**Calculated minimum direct gaps of crystals that contain lead**

Calculations with SCAN, run in VASP, supply the minimum direct gaps of the 8 crystals that contain lead in the table. Before these calculations, the crystal structures had been relaxed with PBE+D3(BJ). The calculations play no part in the mean atomic mass, which the formula already gives.

```json
[
  {"crystal": "Si4PbC7", "structure": "P-6", "mean atomic mass (u)": 33.63, "minimum direct gap (eV)": 0.43},
  {"crystal": "MgPbO2", "structure": "Amm2", "mean atomic mass (u)": 65.88, "minimum direct gap (eV)": 1.38},
  {"crystal": "SiPbN2", "structure": "P3m1", "mean atomic mass (u)": 65.82, "minimum direct gap (eV)": 1.40},
  {"crystal": "HgPbI4", "structure": "P3m1", "mean atomic mass (u)": 152.56, "minimum direct gap (eV)": 1.68},
  {"crystal": "SnPbO2", "structure": "P4/nmm", "mean atomic mass (u)": 89.48, "minimum direct gap (eV)": 1.87},
  {"crystal": "CdPbO2", "structure": "P4mm", "mean atomic mass (u)": 87.90, "minimum direct gap (eV)": 1.97},
  {"crystal": "ZnPbI4", "structure": "P3m1", "mean atomic mass (u)": 130.03, "minimum direct gap (eV)": 2.41},
  {"crystal": "CdPbI4", "structure": "P3m1", "mean atomic mass (u)": 137.87, "minimum direct gap (eV)": 2.59}
]
```

Of all entries, CdPbI4 shows the largest minimum direct gap (2.59 eV), while Si4PbC7 shows the smallest (0.43 eV). A larger minimum direct gap usually goes with a higher mean atomic mass, although the trend is not strict. Compare CdPbO2 with HgPbI4: the minimum direct gap of CdPbO2, 1.97 eV, exceeds that of HgPbI4, 1.68 eV, yet the mean atomic mass of CdPbO2, 87.90 u, is lower than the 152.56 u of HgPbI4. The minimum direct gap shows no steady trend as one element descends its group: ZnPbI4 2.41 eV, CdPbI4 2.59 eV, HgPbI4 1.68 eV. Of the crystals in the table, 3 contain iodine. Their mean minimum direct gap is 2.23 eV, against 1.41 eV for the remainder.